**A table of crystals with the rock-salt structure that contain chlorine with their lattice parameter a and density**

Below are 8 crystals with the rock-salt structure that contain chlorine. Their lattice parameter a and density come from MACE-MPA-0 calculations carried out in MACE 0.3.16. The mean atomic mass was obtained from the chemical formula rather than from the calculations.

| crystal | a (Å) | mean atomic mass (u) | density (g/cm³) |
|---|---|---|---|
| TlCl | 6.54 | 119.91 | 5.692 |
| AgCl | 5.63 | 71.66 | 5.344 |
| CuCl | 5.15 | 49.50 | 4.825 |
| CsCl | 7.05 | 84.18 | 3.198 |
| RbCl | 6.67 | 60.46 | 2.712 |
| NaCl | 5.71 | 29.22 | 2.081 |
| LiCl | 5.18 | 21.20 | 2.022 |
| KCl | 6.40 | 37.27 | 1.892 |

Comparing any two crystals, the one with the higher density usually has the higher mean atomic mass too. For AgCl and CsCl, the density is 5.344 g/cm³ and 3.198 g/cm³, and the mean atomic mass is 71.66 u and 84.18 u. Here the crystal with the higher density has the lower mean atomic mass, against the tendency.

More room per atom makes CsCl less dense than AgCl. The volume per atom is 43.71 Å³ for CsCl and 22.27 Å³ for AgCl, and this more than offsets the higher mean atomic mass of CsCl. Replacing one element by the next one down its group does not shift the density the same way each time: LiCl 2.022 g/cm³, NaCl 2.081 g/cm³, KCl 1.892 g/cm³, RbCl 2.712 g/cm³, CsCl 3.198 g/cm³.